### Crystals that contain oxygen and their calculated effective electron mass and mean nearest-neighbour distance

The table below contains 7 crystals that contain oxygen, together with their effective electron mass and mean nearest-neighbour distance as calculated in GPAW 26.7.0 with r2SCAN+D3(BJ).

```
crystal           electron mass (mₑ)  mean nearest-neighbour distance (Å)
BaO (P4/nmm)                    0.70                                2.597
Hg2SO4 (P2/c)                   0.38                                1.696
ZnO (rock salt)                 0.22                                2.126
MgSn3O4 (I4mm)                  0.32                                2.072
RbBe2BO3F2 (R32)                0.54                                1.599
In2O3 (R-3c)                    0.19                                2.125
SnO2 (CdI2 type)                0.30                                2.085
```

There is no clear tendency linking the mean nearest-neighbour distance to the effective electron mass here. The effective electron mass is largest for BaO, at 0.70 mₑ, and smallest for In2O3, at 0.19 mₑ.